Crystals with the antifluorite structure: elastic constant C11, elastic constant C12 and volume per atom

All values in the table are calculated results: the elastic constant C11, elastic constant C12 and volume per atom of 8 crystals with the antifluorite structure, obtained with WC in SIESTA 5.4.2.

| crystal | C11 (GPa) | C12 (GPa) | volume per atom (Å³) |
|---|---|---|---|
| Ti2Pt | 188.9 | 127.80 | 18.5 |
| Al2Au | 148.6 | 89.66 | 18.4 |
| Cu2Pt | 148.0 | 148.86 | 15.6 |
| Cu2Ru | 135.3 | 142.97 | 15.1 |
| Ga2Au | 92.4 | 75.42 | 19.3 |
| Zn2Ge | 85.0 | 66.22 | 17.5 |
| Zn2Sn | 45.7 | 56.68 | 21.2 |
| Zn2Pb | 35.7 | 54.28 | 23.3 |

The volume per atom ranges from 15.1 Å³ for Cu2Ru up to 23.3 Å³ for Zn2Pb. When we compare the elastic constant C12 with the volume per atom, we see that a higher elastic constant C12 usually comes with a smaller volume per atom. This does not hold for Ti2Pt and Zn2Ge, though: the elastic constant C12 of Ti2Pt is higher (127.80 GPa compared with 66.22 GPa), yet its volume per atom is larger than that of Zn2Ge (18.5 Å³ compared with 17.5 Å³). On average, the volume per atom is 20.7 Å³ for the 3 crystals that contain zinc and 17.4 Å³ for the rest.